Calculations with r2SCAN, carried out in VASP, yielded the density and band gap of the 9 crystals of space group Pmm2 that contain phosphorus shown in the table.

<table>
<tr><th>crystal</th><th>density (g/cm³)</th><th>band gap (eV)</th></tr>
<tr><td>Ta2ReMoP4</td><td>10.67</td><td>0.0</td></tr>
<tr><td>AlInSbP</td><td>4.49</td><td>0.6</td></tr>
<tr><td>AlInAsP</td><td>4.26</td><td>1.5</td></tr>
<tr><td>AlInBiP</td><td>5.55</td><td>0.0</td></tr>
<tr><td>Al3InSb2AsP</td><td>4.25</td><td>0.9</td></tr>
<tr><td>Al2In2As3P</td><td>4.51</td><td>1.4</td></tr>
<tr><td>Ga2In2As3P</td><td>5.22</td><td>0.5</td></tr>
<tr><td>Ag3P</td><td>8.61</td><td>0.0</td></tr>
<tr><td>CoNiAsP</td><td>7.20</td><td>0.0</td></tr>
</table>

Crystals with a higher density tend to have a smaller band gap. One departure is seen for AlInAsP, whose density of 4.26 g/cm³ is higher than the 4.25 g/cm³ of Al3InSb2AsP, while its band gap of 1.5 eV is larger than the 0.9 eV of Al3InSb2AsP.